# Calculated net spin moment per atom and density of states near the Fermi level across films with (100) faces

Below are calculated net spin moment per atom and density of states near the Fermi level for 14 films with (100) faces. The calculations used r2SCAN and ran in VASP 6.6.1. A separate method, PBEsol, was used earlier to relax the crystal structures.

```
crystal        crystal structure                     film  net moment per atom (μB)  DOS within 0.2 eV of the Fermi level (states/eV per atom)
Ti2GaIn4(100)                  –  10 Å, Ga at the surface                       0.3                                                      0.628
FeCo(100)                   Cmmm                    5.6 Å                       2.5                                                      0.591
VPd3(100)                 I4/mmm                    3.8 Å                       0.6                                                      1.029
CaMnSn(100)               P4/nmm                    4.4 Å                       1.5                                                      0.697
MnFeCo(100)                 I4mm                    7.0 Å                       2.7                                                      0.735
AlFe2B2(100)                Cmmm                    7.2 Å                       0.7                                                      0.494
Co2C(100)                   Pnnm                   10.8 Å                       0.4                                                      0.670
FeNi4Pd2(100)               C2/m                    8.5 Å                       1.0                                                      0.957
BaFe2AsP(100)               I4mm                    3.8 Å                       1.0                                                      0.373
CoPd(100)                      –   8 Å, Pd at the surface                       1.2                                                      0.856
MnAlGe(100)               P4/nmm                    3.8 Å                       1.3                                                      0.574
VRh2Sn(100)               I4/mmm                    8.0 Å                       0.4                                                      0.651
LaFeGe3(100)                I4mm                    8.6 Å                       0.3                                                      0.419
FeNi(100)                   Pmmn                    7.5 Å                       1.8                                                      0.750
```

At the top for density of states near the Fermi level stands VPd3(100), with 1.029 states/eV per atom. At the bottom stands BaFe2AsP(100), with 0.373 states/eV per atom. The net spin moment per atom and the density of states near the Fermi level show no clear link in this table. Group the crystals by whether they contain palladium. The 3 that do have a mean density of states near the Fermi level of 0.947 states/eV per atom. The others have 0.598 states/eV per atom.